### Crystals that contain zinc, maximum atomic spin moments

This table holds the calculated maximum atomic spin moments of 12 crystals that contain zinc. The calculations were done in GPAW at the PW91 level. For the geometry, we used structures that had already been relaxed with PBEsol. The column with the mean atomic mass needs no calculation, since the formula alone determines it.

| crystal | structure | mean atomic mass (u) | max. spin moment of an atom (μB) |
|---|---|---|---|
| Zn2FeW | P4/mmm | 92.61 | 2.451 |
| Mn2ZnSe4 | spinel | 70.16 | 3.466 |
| NbZn2Fe | P4/mmm | 69.88 | 2.390 |
| CaMn4ZnSe8 | F-43m | 68.36 | 3.658 |
| MnZn4 | Im-3m | 63.29 | 2.676 |
| Zn2CrFe | P4/mmm | 59.65 | 2.679 |
| ZnCd2CuO4 | Amm2 | 52.22 | 0.574 |
| ZnCd2CuO4 | P3m1 | 52.22 | 0.297 |
| MnZnCd2O4 | P3m1 | 51.14 | 4.152 |
| ZnFeO2 | P4/mmm | 38.31 | 3.517 |
| ZnCoO3 | R-3 | 34.46 | 0.658 |
| Mg2ZnCuO4 | P-6m2 | 30.19 | 0.571 |

The maximum atomic spin moment does not follow the mean atomic mass in any clear way in this set. If you take only the 3 crystals that contain copper, the mean maximum atomic spin moment is 0.481 μB, compared with 2.850 μB for the rest.